Calculations with optB88-vdW in CP2K 2026.2 give the volume per atom and band gap shown here. The set holds 10 crystals of space group R3m. Mean atomic mass needs no calculation. The formula alone gives it.

| crystal | mean atomic mass (u) | volume per atom (Å³) | band gap (eV) |
|---|---|---|---|
| AlBN2 | 16 | 8.33 | 3.44 |
| GaB4N5 | 18 | 7.05 | 2.44 |
| Al2PN | 25 | 15.27 | 0.00 |
| TaSiC2 | 58 | 12.39 | 0.00 |
| Si6SnPb | 62 | 24.31 | 0.00 |
| In2PN | 69 | 21.25 | 0.00 |
| Zn2Cd2TeS3 | 72 | 25.44 | 0.00 |
| InS | 73 | 27.13 | 0.48 |
| YAgI2F2 | 81 | 27.28 | 0.64 |
| NaGaTe2 | 87 | 33.09 | 0.24 |

Band gap and mean atomic mass do not follow each other in any clear way in this set. A mean band gap of 1.47 eV holds for the 4 crystals that contain nitrogen. The remaining crystals average 0.23 eV.